**Computed values of mean nearest-neighbour distance and density of states near the Fermi level for films that contain platinum**

The following values of mean nearest-neighbour distance and density of states near the Fermi level were computed for 6 films that contain platinum. All calculations were performed with revPBE in SIESTA.

| crystal | crystal structure | film | mean nearest-neighbour distance (Å) | DOS within 0.2 eV of the Fermi level (states/eV per atom) |
|---|---|---|---|---|
| Pt2Si(101) | I4/mmm | 9.9 Å | 2.43 | 0.350 |
| Ni3PtSi4(001) | – | 11 Å, Pt at the surface | 2.32 | 0.367 |
| Pt3SnSb2(10-10) | – | 11 Å, Sn at the surface | 2.77 | 0.485 |
| Pt3PbSb2(10-10) | – | 11 Å, Pb at the surface | 2.77 | 0.496 |
| AuPt2(111) | – | 7 Å, Pt at the surface | 2.90 | 1.310 |
| PtSb(10-10) | – | 11 Å, Sb at the surface | 2.77 | 0.485 |

Of the crystals listed, AuPt2(111) has the highest density of states near the Fermi level (1.310 states/eV per atom), while Pt2Si(101) has the lowest density of states near the Fermi level (0.350 states/eV per atom). A tendency can be seen in the table: where the density of states near the Fermi level is higher, the mean nearest-neighbour distance is usually larger too. Exceptions do occur. For Ni3PtSi4(001), a density of states near the Fermi level of 0.367 states/eV per atom is found together with a mean nearest-neighbour distance of 2.32 Å, and for Pt2Si(101), a density of states near the Fermi level of 0.350 states/eV per atom together with a mean nearest-neighbour distance of 2.43 Å. Thus Ni3PtSi4(001) has the higher density of states near the Fermi level, but its mean nearest-neighbour distance is smaller.